Let us work through a set of 10 point defects in crystals that contain zirconium. Their defect formation energy, maximum shift of a host atom and outward shift of the neighbours were calculated with MACE at the MACE-MPA-0 level and are listed below.

\begin{tabular}{lrrrrr}
\hline
crystal & crystal structure & defect & defect formation energy (eV) & max. shift of a host atom (Å) & mean outward shift of neighbours (Å) \\
\hline
ZrSi5N8 & I-4 & Zr-on-Si antisite (site 1 of 2), cell of 28 atoms & -0.7 & 0.51 & 0.3 \\
ZrSnS4 & Imma & Sn-on-S antisite (next to 2 Sn and 1 Zr), cell of 24 atoms & 0.3 & 0.54 & 0.1 \\
ZrTa2C3 & Immm & C vacancy (site 2 of 2), cell of 29 atoms & 0.9 & 0.11 & 0.1 \\
ZrRu & CsCl type & Zr-on-Ru antisite, cell of 32 atoms & 1.1 & 0.05 & 0.1 \\
Zr4Hf4C3N5 & Cm & C vacancy (next to 3 Hf and 3 Zr), cell of 31 atoms & 1.9 & 0.10 & 0.1 \\
Zr2Hf2N3 & R3m & Hf vacancy (3-fold site), −0.8\% biaxial strain in the (0001) plane, cell of 27 atoms & 2.5 & 0.09 & 0.0 \\
Zr2TaNb5N5 & Pmm2 & N vacancy (site 4 of 5), cell of 25 atoms & 2.6 & 0.06 & 0.0 \\
ZrTiPt2Sn2 & R3m & Pt-on-Zr antisite, cell of 24 atoms & 2.8 & 0.08 & 0.0 \\
Zr2HfSiO8 & I-4 & Si-on-Zr antisite (4-fold site), cell of 24 atoms & 2.9 & 0.36 & -0.4 \\
ZrBe5 & P6/mmm & Zr vacancy, cell of 53 atoms & 3.6 & 0.21 & 0.0 \\
\hline
\end{tabular}

As a rule, a larger outward shift of the neighbours tends to come with a lower defect formation energy in this table, though not in every case. Compare the Zr vacancy in ZrBe5 and the Si-on-Zr antisite in Zr2HfSiO8. The Zr vacancy in ZrBe5 has the larger outward shift of the neighbours, 0.0 Å against −0.4 Å. But its defect formation energy, 3.6 eV, is higher than the 2.9 eV of the Si-on-Zr antisite in Zr2HfSiO8. If we sort by defect formation energy, the Zr vacancy in ZrBe5 comes out on top with 3.6 eV and the Zr-on-Si antisite in ZrSi5N8 ends up last with −0.7 eV.